## Films with (100) faces: surface energy, electron affinity and ionisation energy

All values in the table below are results of calculations with PBEsol in VASP 6.6.1. They give the surface energy, electron affinity and ionisation energy of 10 films with (100) faces.

| crystal | crystal structure | film | surface energy (J/m²) | electron affinity (eV) | ionisation energy (eV) |
|---|---|---|---|---|---|
| YNbO4(100) | P2_1 | 5.1 Å | 0.995 | 4.1 | 6.8 |
| TeSe5(100) | C2 | 5.3 Å | 0.265 | 5.4 | 5.8 |
| Sr4MgZnN4(100) | Cmmm | 8.1 Å | 0.533 | 3.0 | 3.2 |
| HfVO4(100) | P2_1 | 4.8 Å | 1.230 | 4.9 | 5.1 |
| RbLiS(100) | P4/nmm | 10.9 Å | 0.416 | 1.7 | 3.9 |
| In3SbP2(100) | I-4m2 | 10.8 Å | 0.549 | 4.1 | 4.7 |
| GaAlN2(100) | Pca2_1 | 8.2 Å | 2.029 | 3.6 | 5.7 |
| SnSiO4(100) | P-42_1m | 4.5 Å | 0.585 | 5.4 | 8.0 |
| CsNa3O2(100) | C2/m | 6.7 Å | 0.216 | 1.4 | 2.4 |
| BaSeS3(100) | P2_1/m | 10.9 Å | 0.312 | 3.7 | 4.8 |

A similar ionisation energy does not imply a similar electron affinity. For TeSe5(100) and GaAlN2(100) the ionisation energy is 5.8 eV and 5.7 eV, while the electron affinity is 5.4 eV and 3.6 eV. A higher ionisation energy goes, as a rule, with a larger electron affinity. An exception is GaAlN2(100) compared with In3SbP2(100). Although GaAlN2(100) has the higher ionisation energy, 5.7 eV against 4.7 eV, its electron affinity of 3.6 eV is smaller than the 4.1 eV of In3SbP2(100).